# Crystals that contain chromium: calculated net spin moments per atom

For 16 crystals that contain chromium, we calculated the net spin moments per atom with WC, using SIESTA, and the results are collected in the table below. The calculations start from structures that had already been relaxed with PBEsol. The column for mean atomic mass is derived from each formula and does not depend on the calculations.

```
crystal             net moment per atom (μB)  mean atomic mass (u)
CrCuS2 (R3m)                            0.75                 44.92
TaCrO4 (Pmn2_1)                         0.50                 49.49
HfTiCr2N4 (P2/m)                        0.51                 48.30
Ti4CrAlN2 (P-6m2)                       0.30                 37.31
Ca2TiCrO6 (P4/mmm)                      0.20                 27.60
Ti2CrC2N (I4mm)                         0.26                 30.96
Sr2CrCoO6 (P4/mmm)                      0.32                 38.22
Cr2CdSe4 (spinel)                       0.86                 76.04
Mg2CrB6 (P6/mmm)                        0.15                 18.39
Cr2NiS4 (C2/m)                          0.62                 41.56
Cr2CuO4 (spinel)                        0.71                 33.08
TiTaCrN3 (P-3m1)                        0.35                 53.81
MnCrB8 (P2/m)                           0.05                 19.34
CrAlCo2 (Heusler)                       0.75                 49.21
ZrHf2Cr3N6 (Amm2)                       0.66                 57.35
Cr4AlS8 (F-43m)                         0.06                 37.80
```

Among these crystals, Cr2CdSe4 has the largest net spin moment per atom at 0.86 μB, while MnCrB8 has the smallest at 0.05 μB. In general, the mean atomic mass is higher where the net spin moment per atom is larger, although the trend is not strict. Compare Cr2CuO4 with TiTaCrN3. The net spin moment per atom is larger for Cr2CuO4 (0.71 μB against 0.35 μB), but the mean atomic mass of Cr2CuO4 is lower (33.08 u against 53.81 u).